## Crystals of space group Pa-3: density and mean nearest-neighbour distance

The table lists the density and mean nearest-neighbour distance of 17 crystals of space group Pa-3, calculated with PBEsol in VASP. Only the mean atomic mass is not a calculated value. It is derived from the formula.

| crystal | density (g/cm³) | mean nearest-neighbour distance (Å) | mean atomic mass (u) |
|---|---|---|---|
| PtN2 | 13.4 | 1.6366 | 74.4 |
| ZnO2 | 5.6 | 1.6895 | 32.5 |
| HgO2 | 9.3 | 1.7703 | 77.5 |
| BaO2 | 5.1 | 1.8812 | 56.4 |
| GeO2 | 6.6 | 1.9255 | 34.9 |
| P2C | 3.5 | 2.1466 | 24.7 |
| FeS2 | 5.3 | 2.1915 | 40.0 |
| CoS2 | 5.2 | 2.2058 | 41.0 |
| CoP2 | 5.2 | 2.2132 | 40.3 |
| FeSe2 | 7.7 | 2.3585 | 71.3 |
| GaAs | 5.8 | 2.4263 | 72.3 |
| PtAs2 | 10.7 | 2.4512 | 115.0 |
| IrSe2 | 10.7 | 2.4864 | 116.7 |
| SnS2 | 4.9 | 2.5778 | 60.9 |
| WTe2 | 10.1 | 2.7170 | 146.3 |
| PtBi2 | 13.4 | 2.7774 | 204.3 |
| SnTe2 | 6.0 | 2.9086 | 124.6 |

Among the 3 crystals that contain platinum, the density averages 12.5 g/cm³. The other crystals average 6.5 g/cm³. The density and the mean atomic mass tend to rise together: where the density is higher, the mean atomic mass is usually higher. The tendency does not hold for ZnO2 and SnS2. With a density of 5.6 g/cm³ against 4.9 g/cm³, ZnO2 still has a mean atomic mass of 32.5 u, which is lower than the 60.9 u of SnS2. SnS2 is less dense than ZnO2 even though its atoms are heavier. They take up more room, with a volume per atom of 20.84 Å³ against 9.67 Å³. Since density is mean atomic mass divided by volume per atom, this accounts for the difference.